Calculated mean nearest-neighbour distance and c-axis Drude plasma energy of crystals of two elements

We consider 8 crystals of two elements. For each of them, mean nearest-neighbour distance and c-axis Drude plasma energy were calculated with PBEsol, using VASP.

| crystal | mean nearest-neighbour distance (Å) | c-axis Drude plasma energy (eV) |
|---|---|---|
| Mg5Cd (P-62m) | 3.10 | 7.2 |
| NaHg2 (P6/mmm) | 3.00 | 8.0 |
| AgSb (P3m1) | 2.89 | 5.3 |
| SrGa4 (I4/mmm) | 2.71 | 3.0 |
| Sc2Co (I4/mcm) | 2.67 | 2.5 |
| CuW (P4/mmm) | 2.61 | 5.3 |
| CuAu2 (I4/mcm) | 2.55 | 7.8 |
| NiTc (P4/mmm) | 2.54 | 6.6 |

Does the c-axis Drude plasma energy follow the mean nearest-neighbour distance? For these crystals, no clear pattern emerges.